**Calculated minimum direct gaps of crystals of space group P3m1**

VASP 6.6.1 calculations with r2SCAN+rVV10 gave the minimum direct gaps of the 10 crystals of space group P3m1 in the table. All crystal structures had been relaxed with PBE+D3(BJ) before these calculations. The mean atomic mass follows directly from each formula and is not an output of the calculations.

| crystal | mean atomic mass (u) | minimum direct gap (eV) |
|---|---|---|
| Hf3Se2S4 | 91.29 | 1.7 |
| HfPbN2 | 103.43 | 1.4 |
| Ga4TeSe2S | 74.56 | 0.9 |
| In4I3Cl | 109.43 | 1.6 |
| WMo3Te4Se4 | 108.16 | 1.0 |
| TiSn3SeS7 | 58.95 | 0.5 |
| Li2CuBr2Cl | 45.45 | 2.8 |
| Ga8Te2Se3S3 | 71.63 | 0.6 |
| ZrSnSeS3 | 64.18 | 1.6 |
| Mo4TeSeS6 | 65.23 | 1.0 |

Here the minimum direct gap gives no clear indication of the mean atomic mass. Averaged over the 7 crystals that contain selenium, the minimum direct gap is 1.0 eV, against 1.9 eV for the rest.